Crystals that contain yttrium: band gap, formation energy and effective hole mass

Using VASP 6.6.1 with PBEsol, the band gap, formation energy and effective hole mass were calculated for 13 crystals that contain yttrium. The table shows the results.

```
crystal,structure,band gap (eV),formation energy (eV/atom),hole mass (mₑ)
LaYSe3,Pnma,1.663,-1.9486,0.39
YInSeO,R3m,1.064,-1.8770,0.44
YBiO3,P3m1,2.332,-2.4273,0.59
Y2MgGeO6,P4/mmm,2.685,-2.7186,0.86
LuYO3,P2/m,3.958,-3.6082,0.87
YScO3,P3m1,3.624,-3.5819,0.87
YGaN2,I-42d,2.361,-1.0134,1.01
Y2In3BN6,Cm,0.542,-0.4977,1.14
YTaSiGeO8,I-4,3.468,-2.7837,1.53
Y3TaO7,Cmcm,3.462,-3.5282,1.73
Y2AlCu3O6,C2/m,2.322,-2.2860,2.49
LuYSi2O7,C2/c,4.701,-3.3206,2.59
YGaCu2O4,Imm2,1.239,-1.8427,3.08
```

Looking at the formation energy column, the highest value belongs to Y2In3BN6 (-0.4977 eV/atom) and the lowest to LuYO3 (-3.6082 eV/atom). In most cases, a crystal with a larger band gap has a lower formation energy.

Compare YGaN2 with LaYSe3. The band gap of YGaN2 is larger (2.361 eV against 1.663 eV), while its formation energy is higher (-1.0134 eV/atom against -1.9486 eV/atom). Grouping the crystals helps here: the 10 that contain oxygen have a mean formation energy of -2.7974 eV/atom, the rest a mean of -1.1532 eV/atom. The band gap of YGaN2 (2.361 eV) is close to that of Y2AlCu3O6 (2.322 eV). Their formation energy, however, differs clearly: -1.0134 eV/atom for YGaN2, -2.2860 eV/atom for Y2AlCu3O6.